### Crystals of three elements, calculated minimum direct gaps

Calculations with TPSSh in VASP gave the minimum direct gaps of 12 crystals of three elements, which are listed here. The calculations used structures previously relaxed with r2SCAN. No calculation is involved in the mean atomic mass, which is determined by the formula.

\begin{tabular}{lrr}
\hline
crystal & mean atomic mass (u) & minimum direct gap (eV) \\
\hline
SrHfO3 (R-3) & 62.8 & 5.743 \\
Li2PtH6 (Fm-3m) & 23.9 & 5.483 \\
AgC2N3 (Cmcm) & 29.0 & 4.127 \\
HfTiO4 (I4\_1md) & 48.4 & 3.559 \\
ZrTiO4 (I4\_1md) & 33.8 & 3.538 \\
TiSnO4 (I4\_1md) & 38.4 & 2.824 \\
Al5InP6 (P3m1) & 36.3 & 2.481 \\
MgMoN2 (P6\_3/mmc) & 37.1 & 2.193 \\
Al5InN6 (P3m1) & 27.8 & 2.144 \\
Al5InAs6 (P3m1) & 58.3 & 1.881 \\
Al5InSb6 (P3m1) & 81.7 & 1.244 \\
Mg3BN3 (P4/mmm) & 18.0 & 1.124 \\
\hline
\end{tabular}

The minimum direct gap ranges from 1.124 eV for Mg3BN3 to 5.743 eV for SrHfO3. No consistent relation between the minimum direct gap and the mean atomic mass is apparent here.

The mean minimum direct gap is 1.938 eV among the 4 crystals that contain indium and 3.574 eV among the others. Down one group of the periodic table, the series Al5InN6 2.144 eV, Al5InP6 2.481 eV, Al5InAs6 1.881 eV, Al5InSb6 1.244 eV shows no consistent direction in the minimum direct gap.